# Calculated maximum shift of a host atom and defect formation energy of oxygen interstitials

Using Quantum ESPRESSO with PBE, we computed maximum shift of a host atom and defect formation energy for 9 oxygen interstitials. The values follow.

| crystal | crystal structure | defect | max. shift of a host atom (Å) | defect formation energy (eV) |
|---|---|---|---|---|
| Si2GeO6 | C2 | O interstitial, cell of 37 atoms | 0.8 | 1.981 |
| ZrHfO4 | Pc | O interstitial, cell of 25 atoms | 0.8 | 1.700 |
| Hg2SeS | P3m1 | O interstitial, −0.75% biaxial strain in the (0001) plane, cell of 37 atoms | 0.7 | -0.135 |
| SnO2 | P4_2/mnm | O interstitial, cell of 25 atoms | 0.7 | 4.873 |
| Al2GaInO6 | P-3m1 | O interstitial, cell of 31 atoms | 0.7 | 2.003 |
| NaCl | rock salt | O interstitial, cell of 33 atoms | 0.6 | 1.270 |
| Cu2O | Pn-3m | O interstitial, cell of 25 atoms | 0.4 | 0.231 |
| NaHO | P2_1/m | O interstitial, cell of 25 atoms | 0.3 | 2.064 |
| Pd | fcc | O interstitial, cell of 28 atoms | 0.2 | 1.233 |

No clear link between the maximum shift of a host atom and the defect formation energy appears here. Crystals that contain oxygen (6 in all) average 2.142 eV in defect formation energy, against 0.789 eV for the remaining ones. Of all entries, the O interstitial in SnO2 has the highest defect formation energy, at 4.873 eV, and the O interstitial in Hg2SeS the lowest, at -0.135 eV. The defects are neutral, and their energies are for atoms exchanged with the pure elements.